For this table we took 9 crystals that contain silicon and ran r2SCAN+D3(BJ) calculations in VASP 6.6.1 to get their band gaps. We did not relax the structures in these runs. That had been done beforehand with PBEsol. We did not compute the mean atomic mass. We just read it off the chemical formula.

```
crystal            band gap (eV)  mean atomic mass (u)
SiGeO4 (C2/m)                3.7                  27.5
In2CdSiO6 (P-6m2)            0.0                  46.6
Li4Zn2SiGeO8 (Pm)            4.2                  24.2
SiO2 (P6_222)                6.2                  20.0
SiO2 (P4_12_12)              6.2                  20.0
Si2GeN4 (P2_1/m)             4.2                  26.4
Ca2Si3Pb3 (P-4m2)            0.0                  98.3
SiGeAs2O (Cc)                1.0                  53.3
Si3GeO8 (P3)                 5.4                  23.7
```

There was a rough trend the other way round: a larger band gap tended to come with a lower mean atomic mass. Take SiGeAs2O and In2CdSiO6. SiGeAs2O had a larger band gap (1.0 eV vs. 0.0 eV) but a higher mean atomic mass (53.3 u vs. 46.6 u), which went against the trend. Whether each of these crystals can be made was not something these calculations could answer, and some of them exist only on paper.